For 9 crystals that contain scandium, the density and mean nearest-neighbour distance were calculated with PET-MAD-S 1.6 using UPET 0.3.1, and the results are collected below. Unlike the calculated columns, the mean atomic mass comes from the formula.

<table>
<tr><th>crystal</th><th>density (g/cm³)</th><th>mean nearest-neighbour distance (Å)</th><th>mean atomic mass (u)</th></tr>
<tr><td>SrSc2SnO6 (R32)</td><td>5.0</td><td>2.030</td><td>39</td></tr>
<tr><td>LiScF4 (R-3m)</td><td>3.2</td><td>2.097</td><td>21</td></tr>
<tr><td>ScCo3B2 (P6/mmm)</td><td>6.7</td><td>2.156</td><td>41</td></tr>
<tr><td>Y3Sc2AlN6 (P3m1)</td><td>5.2</td><td>2.295</td><td>39</td></tr>
<tr><td>ScSnSbS4 (I-4m2)</td><td>4.2</td><td>2.638</td><td>59</td></tr>
<tr><td>ScCd3Ag4 (Im-3m)</td><td>8.9</td><td>2.914</td><td>102</td></tr>
<tr><td>ScInAg2 (Heusler)</td><td>8.1</td><td>2.920</td><td>94</td></tr>
<tr><td>MgScAg2 (P4/mmm)</td><td>6.1</td><td>2.928</td><td>71</td></tr>
<tr><td>ScInTe2 (R-3m)</td><td>5.7</td><td>3.049</td><td>104</td></tr>
</table>

A higher mean atomic mass mostly goes with a higher density, though not in every case. Exceptions exist. One is ScSnSbS4, whose mean atomic mass of 59 u is higher than the 39 u of Y3Sc2AlN6, while its density of 4.2 g/cm³ is lower than the 5.2 g/cm³ of Y3Sc2AlN6. Density is mean atomic mass over volume per atom, so the heavier atoms of ScSnSbS4 are more than offset by their larger volume per atom (23.4 Å³ against 12.5 Å³). For this reason ScSnSbS4 is less dense than Y3Sc2AlN6.